### The density of states near the Fermi level and maximum shift of a host atom of tin vacancies from calculation

For 9 tin vacancies, the density of states near the Fermi level and maximum shift of a host atom given below were calculated with PBE+D3(BJ) in VASP.

| crystal | crystal structure | defect | DOS within 0.4 eV of the Fermi level (states/eV per atom) | max. shift of a host atom (Å) |
|---|---|---|---|---|
| TaSnSe4 | P-3m1 | Sn vacancy, cell of 23 atoms | 0.628 | 0.13 |
| GeSn3Se8 | C2/m | Sn vacancy (site 1 of 2), cell of 23 atoms | 0.260 | 0.85 |
| NbSnS4 | P2/m | Sn vacancy, cell of 23 atoms | 0.169 | 0.28 |
| TiSn3S8 | Pm | Sn vacancy (site 3 of 3), cell of 23 atoms | 0.077 | 1.91 |
| SnO | P4/nmm | Sn vacancy, +0.5% biaxial strain in the (001) plane, cell of 31 atoms | 0.126 | 0.19 |
| Sn2TeSeS2 | P3m1 | Sn vacancy (next to 3 S and 3 Te), cell of 23 atoms | 0.249 | 0.87 |
| ReSnS4 | P-6m2 | Sn vacancy, cell of 23 atoms | 0.560 | 0.08 |
| TiNbSnS6 | P3m1 | Sn vacancy, cell of 35 atoms | 0.326 | 1.07 |
| TaSnS4 | P-3m1 | Sn vacancy, cell of 23 atoms | 0.640 | 0.02 |

The maximum shift of a host atom ranges from 0.02 Å for the Sn vacancy in TaSnS4 to 1.91 Å for the Sn vacancy in TiSn3S8. Crystals with a higher density of states near the Fermi level tend to have a smaller maximum shift of a host atom. One departure from this trend concerns the Sn vacancy in TiNbSnS6 and the Sn vacancy in SnO. Although the density of states near the Fermi level of the Sn vacancy in TiNbSnS6 is higher (0.326 states/eV per atom versus 0.126 states/eV per atom), its maximum shift of a host atom is larger (1.07 Å versus 0.19 Å).